### Shear modulus, longitudinal speed of sound and maximum zone-centre phonon frequency without LO shift: calculated values for crystals that contain niobium

The table lists the shear modulus, longitudinal speed of sound and maximum zone-centre phonon frequency without LO shift of 14 crystals that contain niobium, calculated with PET-OMAD-S in UPET. The mean atomic mass is not a calculated result. It follows directly from the chemical formula.

| crystal | shear modulus (GPa) | longitudinal speed of sound (km/s) | max. phonon at Γ, no LO shift (cm⁻¹) | mean atomic mass (u) |
|---|---|---|---|---|
| NbRuSi (half-Heusler) | 37 | 5.679 | 256.2 | 74.02 |
| KNbS2 (P6_3/mmc) | 40 | 5.550 | 396.1 | 49.03 |
| Nb6AlAs (Pm-3) | 64 | 5.382 | 287.8 | 82.42 |
| TaNbNi2 (P4/mmm) | 65 | 4.944 | 222.5 | 97.81 |
| Ta5NbRu6 (C2/m) | 74 | 4.909 | 208.1 | 133.67 |
| NbRh (P4/mmm) | 76 | 5.480 | 211.1 | 97.91 |
| KNbO2 (P6_3/mmc) | 88 | 6.889 | 643.7 | 41.00 |
| NbPt2Si3 (Pmc2_1) | 88 | 5.361 | 418.8 | 94.55 |
| ScNbCS (R3m) | 96 | 7.247 | 556.0 | 45.48 |
| NbAlO4 (C2/c) | 97 | 8.084 | 759.7 | 30.65 |
| Nb2V2CN3 (P4mm) | 128 | 7.962 | 667.8 | 42.72 |
| ZrNb7N8 (Cmmm) | 142 | 7.634 | 624.4 | 53.35 |
| HfTa2NbC4 (Pmm2) | 157 | 6.232 | 672.2 | 85.17 |
| NbN (rock salt) | 168 | 8.242 | 442.2 | 53.46 |

No crystal in the table exceeds the maximum zone-centre phonon frequency without LO shift of NbAlO4, which is 759.7 cm⁻¹, and none falls below that of Ta5NbRu6, which is 208.1 cm⁻¹. In most of the table, where the longitudinal speed of sound is higher, the maximum zone-centre phonon frequency without LO shift is higher as well. Compare NbN (longitudinal speed of sound 8.242 km/s, maximum zone-centre phonon frequency without LO shift 442.2 cm⁻¹) with HfTa2NbC4 (longitudinal speed of sound 6.232 km/s, maximum zone-centre phonon frequency without LO shift 672.2 cm⁻¹). The longitudinal speed of sound is higher for NbN, but the maximum zone-centre phonon frequency without LO shift is lower, contrary to the tendency. Averaged over the 3 crystals that contain carbon, the maximum zone-centre phonon frequency without LO shift is 632.0 cm⁻¹, compared with 406.4 cm⁻¹ for the rest.